Films that contain gallium: calculated band gap and electron affinity

The table below gives the band gap and electron affinity for 8 films that contain gallium. All values were obtained from LDA calculations carried out in SIESTA. All calculations were performed on structures that had previously been relaxed with PBEsol.

```
crystal            crystal structure    film  band gap (eV)  electron affinity (eV)
AlGa2In2P5(11-20)                R3m   6.0 Å           0.48                    4.95
AlGaHgO4(11-20)                  R3m   6.3 Å           1.59                    5.07
AlGaSbP(11-20)                  P3m1   4.1 Å           1.55                    3.94
Ga4InAs5(100)                    I-4  13.7 Å           0.74                    4.34
Al2Ga2GeO8(001)                 C2/m  22.9 Å           1.37                    5.65
AlGa2N3(11-20)                  P3m1   4.7 Å           1.38                    4.26
AlGaInN3(010)                     Cm  14.7 Å           1.37                    4.14
AlGa2As3(010)                   Imm2  12.1 Å           0.88                    4.31
```

The largest electron affinity in the table belongs to Al2Ga2GeO8(001) (5.65 eV) and the smallest electron affinity to AlGaSbP(11-20) (3.94 eV). The band gap and the electron affinity vary largely independently of one another in the present data.